### Maximum atomic spin moment and band gap of crystals that contain oxygen

Below are maximum atomic spin moment and band gap of 9 crystals that contain oxygen. All values were calculated with PBE+U using VASP. Structures were relaxed beforehand with PBE.

| crystal | max. spin moment of an atom (μB) | band gap (eV) |
|---|---|---|
| Nb2VWO8 (C2/m) | 1.9 | 0.00 |
| Sr2NbVO6 (P4/mmm) | 1.8 | 0.00 |
| RbKNiO2 (Cmcm) | 1.5 | 2.80 |
| La2VFeO6 (P4/mmm) | 4.4 | 0.00 |
| TaIr2RuO8 (Cmm2) | 0.6 | 0.00 |
| TiMn2SnO6 (R3) | 4.6 | 1.88 |
| TaNb2VO8 (P2/m) | 2.0 | 0.00 |
| VAuO2 (R-3m) | 1.1 | 0.00 |
| LaCeTeO2 (I4mm) | 1.0 | 2.01 |

The maximum atomic spin moment ranges from 0.6 μB for TaIr2RuO8 to 4.6 μB for TiMn2SnO6. Maximum atomic spin moment and band gap look unrelated across these entries.